The table below lists the band gaps of 21 crystals that contain lanthanum, which we calculate with HSE06 in VASP. All structures come from a prior relaxation with PBE. The column for mean atomic mass comes from the formula alone.

```
crystal     structure  mean atomic mass (u)  band gap (eV)
BaLa3Sb3S       P-6m2                 118.9           0.91
La2Te2BrCl     Pmc2_1                 108.1           1.45
CaLa4CdSe8        I-4                  95.7           2.16
La4Se3N2         Pnnm                  91.2           1.93
NaLaAsI        P4/mmm                  90.9           0.61
La2TeO2        I4/mmm                  87.5           2.86
KLaTeS            R3m                  84.4           2.42
LaClO          P4/nmm                  63.5           5.78
La3NbO7          Cmcm                  56.5           4.25
LaFe2BiO6          R3                  55.6           3.25
LaAsO3         P2_1/m                  52.4           3.95
Li3LaSbP         P3m1                  52.1           0.76
LaAl2BiO6        Imm2                  49.8           4.13
LaCrO3           R-3c                  47.8           4.40
LaScO3          P-3m1                  46.4           4.67
CaLa2TiO6         R-3                  46.2           4.84
LaVO4        I4_1/amd                  42.3           4.52
LaYAl2O6         Imm2                  37.8           5.77
LaYAl2O6          R32                  37.8           6.19
LaCr2BO6          R32                  35.0           3.99
LaScAl2O6         R32                  33.4           5.55
```

Most crystals that have a larger band gap show a lower mean atomic mass. One departure is seen for LaClO, whose band gap of 5.78 eV is larger than the 3.99 eV of LaCr2BO6, while its mean atomic mass of 63.5 u is higher than the 35.0 u of LaCr2BO6. Averaging the band gap gives 4.58 eV over the 14 crystals that contain oxygen and 1.46 eV over the others. The band gap ranges from 0.61 eV for NaLaAsI to 6.19 eV for LaYAl2O6 (R32).